For 13 crystals that contain magnesium, the table shows mean nearest-neighbour distance, Young's modulus, Debye temperature and band gap. These are results of r2SCAN calculations run in the unnamed code.

```
crystal       structure  mean nearest-neighbour distance (Å)  Young's modulus (GPa)  elastic Debye temperature (K)  band gap (eV)
Mg2TeSe             R3m                                 2.63                  41.45                            225           2.38
Na4MgTe2Cl2      I4/mmm                                 2.77                  39.46                            248           1.35
Mg2ZnO3          P2_1/m                                 2.10                 268.55                            745           3.88
Mg7Zn             P-6m2                                 3.07                  59.23                            381           0.00
Mg2CdO3          P2_1/m                                 2.13                 224.49                            609           2.63
Mg2SnSe3           Immm                                 2.76                  86.15                            309           0.96
BaSr2MgGe2O8      P-3m1                                 1.93                 152.96                            472           4.72
MgSn3C4N8          R-3m                                 1.53                  65.94                            346           0.87
Mg2NbO3           P-3m1                                 2.10                 329.39                            769           0.00
MgBe7C4           P-43m                                 1.92                 343.57                           1277           1.33
MgAg          CsCl type                                 2.86                  81.35                            287           0.00
Mg2ZnCdO4          P3m1                                 1.99                 100.53                            401           1.47
MgSiN2             P3m1                                 1.78                 230.19                            813           2.16
```

A higher Debye temperature tends to go with a higher Young's modulus, though not in every case. Not every pair follows the tendency. Mg7Zn has a higher Debye temperature than Mg2SnSe3 (381 K and 309 K), but its Young's modulus is lower (59.23 GPa and 86.15 GPa). At the top of the range in Debye temperature stands MgBe7C4, with 1277 K. At the bottom stands Mg2TeSe, with 225 K.